# Calculated mean nearest-neighbour distance and density for crystals that contain oxygen

The table lists the mean nearest-neighbour distance and density of 20 crystals that contain oxygen, calculated with PET-MAD-S 1.6 in UPET. No calculation is needed for the mean atomic mass, which the formula fixes.

| crystal | mean nearest-neighbour distance (Å) | density (g/cm³) | mean atomic mass (u) |
|---|---|---|---|
| SiO2 (P6_322) | 1.6072 | 2.1 | 20.0 |
| V2O5 (P-1) | 1.6626 | 3.3 | 26.0 |
| SnSiO4 (I-4) | 1.6759 | 3.2 | 35.1 |
| WMoO6 (P4cc) | 1.8020 | 5.7 | 47.0 |
| SiGe2SnO8 (Cmm2) | 1.8463 | 6.1 | 35.0 |
| TaNbO5 (Pmc2_1) | 1.8527 | 4.7 | 50.6 |
| TiO2 (Pbca) | 1.8754 | 4.1 | 26.6 |
| W2TeO9 (Cmmm) | 1.8989 | 6.0 | 53.3 |
| NaNbO3 (R3c) | 1.9853 | 4.6 | 32.8 |
| K2MoO4 (C2/m) | 2.0311 | 3.1 | 34.0 |
| Na6WSnO8 (P2) | 2.0818 | 4.9 | 35.5 |
| MgHfIn2O6 (P-3m1) | 2.0903 | 6.9 | 52.8 |
| KLaZrTiO6 (I-4) | 2.1050 | 5.3 | 41.3 |
| BaSrTi2O6 (P4/mmm) | 2.1258 | 5.6 | 41.7 |
| Ba2CaMoO6 (I4/m) | 2.1392 | 5.7 | 50.7 |
| HfTiSnPbO6 (F-43m) | 2.1446 | 8.3 | 64.8 |
| CaSnO3 (cubic perovskite) | 2.1757 | 5.3 | 41.4 |
| BaZr2PbO6 (Pmm2) | 2.1884 | 7.0 | 62.3 |
| LaInO3 (Pnma) | 2.2086 | 7.1 | 60.3 |
| Ba2SnO4 (I4/mmm) | 2.2326 | 6.6 | 65.3 |

Of all entries, HfTiSnPbO6 has the highest density, at 8.3 g/cm³, and SiO2 the lowest, at 2.1 g/cm³. On the whole, entries whose mean atomic mass is higher also show a higher density. Compare TaNbO5 and SiGe2SnO8: TaNbO5 has the higher mean atomic mass, 50.6 u against 35.0 u, yet its density of 4.7 g/cm³ is lower than the 6.1 g/cm³ found for SiGe2SnO8. Despite heavier atoms, TaNbO5 is less dense than SiGe2SnO8. Each atom takes up 17.90 Å³, against 9.59 Å³, and that accounts for the difference. For SnSiO4 and SiGe2SnO8, the mean atomic mass barely differs (35.1 u, 35.0 u), while the density does (3.2 g/cm³, 6.1 g/cm³). For the 3 crystals that contain silicon, the mean density is 3.8 g/cm³, compared with 5.5 g/cm³ for all other entries.